I ran r2SCAN+D3(BJ)-ATM+SOC calculations in the unnamed code for 14 crystals of three elements, and the table gives the resulting minimum direct gap, mean nearest-neighbour distance and density.

| crystal | structure | minimum direct gap (eV) | mean nearest-neighbour distance (Å) | density (g/cm³) |
|---|---|---|---|---|
| Al2GaSb3 | P3m1 | 0.73 | 2.65 | 4.7 |
| W3MoS8 | P-6m2 | 1.36 | 2.40 | 6.9 |
| KLiO | I4/mmm | 1.98 | 2.08 | 1.8 |
| NaTaO3 | cubic perovskite | 3.34 | 2.13 | 6.9 |
| KCuO | I4/mmm | 1.73 | 2.10 | 3.4 |
| MoTeS | P6_3mc | 1.37 | 2.52 | 6.6 |
| Hf2GeN4 | I-42d | 2.10 | 1.91 | 9.1 |
| Zn5CdTe6 | P31m | 1.43 | 2.65 | 5.7 |
| LaAlO3 | cubic perovskite | 4.09 | 2.05 | 6.6 |
| LuVO4 | I4_1/amd | 3.33 | 1.79 | 6.3 |
| MgHgTe2 | R3m | 0.42 | 2.80 | 5.9 |
| GaTlS2 | P-6m2 | 0.81 | 2.47 | 5.7 |
| LaCuO2 | R-3m | 2.72 | 1.95 | 5.4 |
| Be5CdTe6 | P31m | 2.46 | 2.47 | 5.3 |

Of all the crystals in the table, MgHgTe2 came out with the largest mean nearest-neighbour distance, 2.80 Å, while LuVO4 came out with the smallest mean nearest-neighbour distance, 1.79 Å. The minimum direct gap and the mean nearest-neighbour distance tended to move in opposite directions: where the minimum direct gap was larger, the mean nearest-neighbour distance was mostly smaller. One exception was NaTaO3: its minimum direct gap was larger than that of Hf2GeN4 (3.34 eV against 2.10 eV), yet its mean nearest-neighbour distance was larger (2.13 Å against 1.91 Å).